## Point defects in crystals that contain aluminium: maximum shift of a host atom and maximum gap near the Fermi level

Listed below are the maximum shift of a host atom and maximum gap near the Fermi level of 12 point defects in crystals that contain aluminium. All values were obtained from calculations with r2SCAN+D3(BJ)-ATM in the unnamed code.

<table>
<tr><th>crystal</th><th>crystal structure</th><th>defect</th><th>max. shift of a host atom (Å)</th><th>max. gap near the Fermi level (eV)</th></tr>
<tr><td>AlGaInSb3</td><td>Imm2</td><td>In interstitial, cell of 31 atoms</td><td>3.03</td><td>0.79</td></tr>
<tr><td>Al3Ga2InN6</td><td>Pm</td><td>Ga interstitial, cell of 25 atoms</td><td>1.37</td><td>0.80</td></tr>
<tr><td>AlInO3</td><td>R3c</td><td>O vacancy, cell of 39 atoms</td><td>0.41</td><td>2.11</td></tr>
<tr><td>Al2InP3</td><td>P3m1</td><td>P vacancy (next to 1 Al and 3 In), −2.4% biaxial strain in the (0001) plane, cell of 23 atoms</td><td>0.37</td><td>0.66</td></tr>
<tr><td>Al2Ga2SnO8</td><td>C2/m</td><td>Ga vacancy, cell of 38 atoms</td><td>0.31</td><td>2.57</td></tr>
<tr><td>AlGa2InO6</td><td>R3</td><td>In-on-Al antisite, cell of 40 atoms</td><td>0.23</td><td>3.39</td></tr>
<tr><td>Al3GaO6</td><td>Cm</td><td>O vacancy (site 5 of 6), cell of 39 atoms</td><td>0.20</td><td>3.14</td></tr>
<tr><td>Al3Ga3Sb5As</td><td>Cm</td><td>As-on-Sb antisite (site 3 of 5), cell of 24 atoms</td><td>0.15</td><td>0.30</td></tr>
<tr><td>AlIn5As6</td><td>Cm</td><td>Al interstitial, cell of 37 atoms</td><td>0.13</td><td>0.22</td></tr>
<tr><td>ScAl3N4</td><td>Pm-3m</td><td>N vacancy (next to 6 Al), cell of 31 atoms</td><td>0.07</td><td>2.59</td></tr>
<tr><td>GaAlN2</td><td>Cm</td><td>Ga-on-Al antisite (site 3 of 3), cell of 48 atoms</td><td>0.05</td><td>3.44</td></tr>
<tr><td>AlP</td><td>wurtzite</td><td>Al vacancy, cell of 47 atoms</td><td>0.03</td><td>1.64</td></tr>
</table>

Of the crystals listed, the Ga-on-Al antisite in GaAlN2 has the largest maximum gap near the Fermi level, at 3.44 eV, and the Al interstitial in AlIn5As6 the smallest, at 0.22 eV. The values of the maximum gap near the Fermi level and of the maximum shift of a host atom show no evident relation to each other in this table.